# Values of elastic constant C44 and elastic constant C13 for crystals that contain niobium

Calculated elastic constant C44 and elastic constant C13 are given here for 7 crystals that contain niobium. The method is PET-OMat-S, and the program is UPET 0.3.1. The mean atomic mass is not a calculated result. It follows from the formula.

| crystal | structure | C44 (GPa) | C13 (GPa) | mean atomic mass (u) |
|---|---|---|---|---|
| Zr2HfNbO8 | P-4m2 | 12.2 | 54.48 | 48.5 |
| ZrNbO4 | P-4m2 | 31.0 | 60.48 | 41.4 |
| Nb5P6 | P6_3/mcm | 77.0 | 92.16 | 59.1 |
| Ti3NbCo8 | P-4m2 | 113.7 | 129.85 | 59.0 |
| Nb2MnFe | P4/mmm | 59.9 | 132.01 | 74.1 |
| NbAlCN | P4/mmm | 86.8 | 158.36 | 36.5 |
| Nb2Mo3 | R-3m | 95.2 | 181.86 | 94.7 |

The elastic constant C44 is highest for Ti3NbCo8 (113.7 GPa). It is lowest for Zr2HfNbO8 (12.2 GPa). A higher elastic constant C13 mostly goes with a higher elastic constant C44. This is a tendency, not a strict rule. One exception is NbAlCN. Its elastic constant C13 of 158.36 GPa exceeds the 129.85 GPa of Ti3NbCo8. Its elastic constant C44, 86.8 GPa, is nevertheless lower than the 113.7 GPa of Ti3NbCo8.